Titanium vacancies in crystals that contain nitrogen: defect formation energy, maximum shift of a host atom and outward shift of the neighbours

Calculations with PET-OMAD-S in UPET 0.3.1 give the defect formation energy, maximum shift of a host atom and outward shift of the neighbours of the 10 titanium vacancies in crystals that contain nitrogen shown in the table.

| crystal | crystal structure | defect | defect formation energy (eV) | max. shift of a host atom (Å) | mean outward shift of neighbours (Å) |
|---|---|---|---|---|---|
| TiN | rock salt | Ti vacancy, cell of 31 atoms | -0.3 | 0.06 | 0.035 |
| Ti4Al2CN | P-3m1 | Ti vacancy (next to 3 N), cell of 31 atoms | 3.6 | 0.07 | 0.068 |
| HfTi3N4 | R-3m | Ti vacancy (site 2 of 2), cell of 31 atoms | 3.8 | 0.08 | 0.069 |
| Ti3CN2 | P-3m1 | Ti vacancy (next to 3 C and 3 N), cell of 23 atoms | 5.9 | 0.08 | 0.054 |
| Ti3NbCN3 | R3m | Ti vacancy (site 3 of 3), cell of 31 atoms | 4.0 | 0.09 | 0.075 |
| Ti2CN | R-3m | Ti vacancy, cell of 27 atoms | 6.3 | 0.09 | 0.062 |
| TiTaNbN3 | P-6 | Ti vacancy, cell of 35 atoms | 5.9 | 0.10 | 0.079 |
| Hf2Ti2C3N | R-3m | Ti vacancy, cell of 31 atoms | 7.3 | 0.12 | 0.096 |
| Zr2TiN3 | I4/mmm | Ti vacancy, cell of 29 atoms | 2.8 | 0.12 | 0.118 |
| Ti4CN | Cmmm | Ti vacancy (next to 1 C and 2 N), cell of 23 atoms | 4.0 | 0.13 | 0.087 |

The maximum shift of a host atom ranges from 0.06 Å for the Ti vacancy in TiN to 0.13 Å for the Ti vacancy in Ti4CN. Crystals with a larger maximum shift of a host atom tend to have a larger outward shift of the neighbours as well. An exception: the Ti vacancy in Ti2CN has a larger maximum shift of a host atom than the Ti vacancy in HfTi3N4 (0.09 Å and 0.08 Å), but the outward shift of the neighbours of the Ti vacancy in Ti2CN, 0.062 Å, is smaller than that of the Ti vacancy in HfTi3N4, 0.069 Å. The defects are neutral, and their energies refer to atoms exchanged with the pure elements.